Band gap, ionisation energy and electron affinity of films with (100) faces

We calculated the band gap, ionisation energy and electron affinity of 13 films with (100) faces with PBE. The runs were done in CP2K. The table shows the results. Relaxation of the structures was done earlier, with PBEsol.

| crystal | crystal structure | film | band gap (eV) | ionisation energy (eV) | electron affinity (eV) |
|---|---|---|---|---|---|
| Si2GeC(100) | Pmn2_1 | 8.4 Å | 0.4 | 4.9 | 4.540 |
| CdPb3Te4(100) | C2/m | 7.3 Å | 0.3 | 4.2 | 3.903 |
| Ga2In3Sb5(100) | C2 | 10.1 Å | 0.8 | 4.8 | 4.012 |
| BaHCl(100) | P4/nmm | 4.3 Å | 3.9 | 5.4 | 1.528 |
| TiSnO4(100) | I-4m2 | 3.8 Å | 2.8 | 7.8 | 4.931 |
| HfO2(100) | P4_2/nmc | 10.7 Å | 3.9 | 5.7 | 1.864 |
| ZrHfO4(100) | Pmmn | 3.6 Å | 3.7 | 6.3 | 2.592 |
| In3As2N(100) | Imm2 | 4.0 Å | 1.6 | 5.2 | 3.649 |
| HfTiO4(100) | P-42_1m | 7.1 Å | 2.6 | 7.6 | 5.016 |
| CdPbSe2(100) | Pmn2_1 | 6.1 Å | 0.8 | 4.9 | 4.129 |
| ScInN2(100) | C2/m | 6.9 Å | 1.4 | 4.1 | 2.712 |
| Al2GaAs2P(100) | Imm2 | 9.9 Å | 0.8 | 5.3 | 4.499 |
| AlIn2SbP2(100) | Imm2 | 10.5 Å | 0.7 | 4.9 | 4.204 |

Crystals with a larger band gap mostly have a higher ionisation energy. One exception is ScInN2(100). It has a larger band gap than Si2GeC(100) (1.4 eV against 0.4 eV), but a lower ionisation energy (4.1 eV against 4.9 eV). Split the table into the 4 crystals that contain oxygen and the rest. The mean band gap is 3.2 eV for the first group and 1.2 eV for the second.